### Computed values for crystals of space group Cmmm that contain silicon: formation energy, band gap, volume per atom and maximum zone-centre phonon frequency without LO shift

For 8 crystals of space group Cmmm that contain silicon I ran PBEsol calculations in Quantum ESPRESSO 7.5. The table shows the resulting formation energy, band gap, volume per atom and maximum zone-centre phonon frequency without LO shift.

| crystal | formation energy (eV/atom) | band gap (eV) | volume per atom (Å³) | max. phonon at Γ, no LO shift (cm⁻¹) |
|---|---|---|---|---|
| TiSi | -0.6237 | 0.00 | 14.1 | 364.62 |
| Si2SnPbO8 | -1.8953 | 0.96 | 10.3 | 794.94 |
| ZrSiO4 | -2.9523 | 1.39 | 10.3 | 834.57 |
| SiGe2PbO8 | -1.6758 | 0.70 | 10.0 | 807.01 |
| ZrSiGe2O8 | -2.3356 | 2.17 | 9.8 | 840.59 |
| Si3SnO8 | -2.4348 | 3.37 | 8.9 | 894.06 |
| Si3GeO8 | -2.5274 | 3.87 | 8.2 | 904.20 |
| Si3CO8 | -1.8891 | 2.14 | 7.5 | 954.43 |

The maximum zone-centre phonon frequency without LO shift and the band gap follow each other fairly well: a higher maximum zone-centre phonon frequency without LO shift mostly means a larger band gap, with some exceptions. One case that doesn't fit is Si3CO8 compared with Si3SnO8. The maximum zone-centre phonon frequency without LO shift of Si3CO8 is 954.43 cm⁻¹ and that of Si3SnO8 is 894.06 cm⁻¹, but the band gap of Si3CO8 (2.14 eV) is smaller than the 3.37 eV of Si3SnO8.